Calculated values of ionisation energy, band gap and electron affinity across films that contain iodine

We report the ionisation energy, band gap and electron affinity of 7 films that contain iodine. Every value results from a calculation with HSEsol in VASP. We relax all crystal structures with PBE before these calculations.

```
crystal       crystal structure                     film  ionisation energy (eV)  band gap (eV)  electron affinity (eV)
BiSeI(010)                 Pnma                    8.4 Å                   6.380            2.6                   3.784
CsPbI3(010)                Pnma                    9.8 Å                   6.407            3.5                   2.909
CsTlI2(110)                   –  11 Å, Tl at the surface                   6.444            3.6                   2.874
Y3C2I(11-20)              P-3m1                    7.5 Å                   3.172            1.0                   2.124
CsKI2(110)                    –   11 Å, K at the surface                   6.173            4.2                   1.944
KI(110)               CsCl type                    9.2 Å                   5.706            3.9                   1.819
CsRbI2(110)                   –  11 Å, Rb at the surface                   6.057            4.3                   1.783
```

A larger band gap mostly goes with a smaller electron affinity in this set. CsPbI3(010) and Y3C2I(11-20) illustrate a departure: the band gap is 3.5 eV for CsPbI3(010) and 1.0 eV for Y3C2I(11-20), but the electron affinity of CsPbI3(010) (2.909 eV) is larger than that of Y3C2I(11-20) (2.124 eV). With 4.3 eV, CsRbI2(110) reaches the largest band gap of the set. Y3C2I(11-20) marks the other end with 1.0 eV. Averaged over the 4 crystals that contain caesium, the band gap is 3.9 eV. The other crystals give a mean of 2.5 eV.